## Calculated effective electron mass, effective hole mass, minimum direct gap and mean nearest-neighbour distance of crystals that contain lead

The table collects calculated effective electron mass, effective hole mass, minimum direct gap and mean nearest-neighbour distance for 13 crystals that contain lead. The method was PBEsol, and the program VASP.

```
crystal	structure	electron mass (mₑ)	hole mass (mₑ)	minimum direct gap (eV)	mean nearest-neighbour distance (Å)
CsNaPb2I6	P4/mmm	0.2	0.1	1.22	3.37
Cd3PbSe4	R3m	0.2	0.7	1.04	2.67
Cs2Pb2BrCl5	I4/mmm	0.2	0.2	1.68	3.05
ZnPbSe2	P-4m2	0.3	0.4	1.11	2.59
InPbI3	Cmcm	0.3	1.0	1.67	3.23
HfPbO3	I4/m	0.4	1.1	2.25	2.01
Ta2PbBi2O9	I4/mmm	0.4	0.8	2.69	2.11
Sn2Pb4Bi2O13	Imm2	0.5	1.7	1.37	2.14
RbPbBr3	Pnma	0.6	1.4	2.79	3.06
KPbF3	cubic perovskite	0.8	0.3	2.84	2.58
CsRbPb2Cl6	Pmn2_1	0.8	1.7	3.35	2.93
Ti2SnPbO6	Amm2	0.9	0.5	1.49	1.96
BaW2PbO8	I-4	1.1	2.8	3.82	1.94
```

Crystals with a larger minimum direct gap mostly have a larger effective electron mass as well. An exception is Ta2PbBi2O9: its minimum direct gap is larger than that of Ti2SnPbO6 (2.69 eV against 1.49 eV), yet its effective electron mass is smaller (0.4 mₑ against 0.9 mₑ). Likewise, Cs2Pb2BrCl5 and Sn2Pb4Bi2O13 do not follow the pattern. The minimum direct gap of Cs2Pb2BrCl5 is larger than that of Sn2Pb4Bi2O13 (1.68 eV and 1.37 eV respectively), whereas its effective electron mass is smaller (0.2 mₑ against 0.5 mₑ).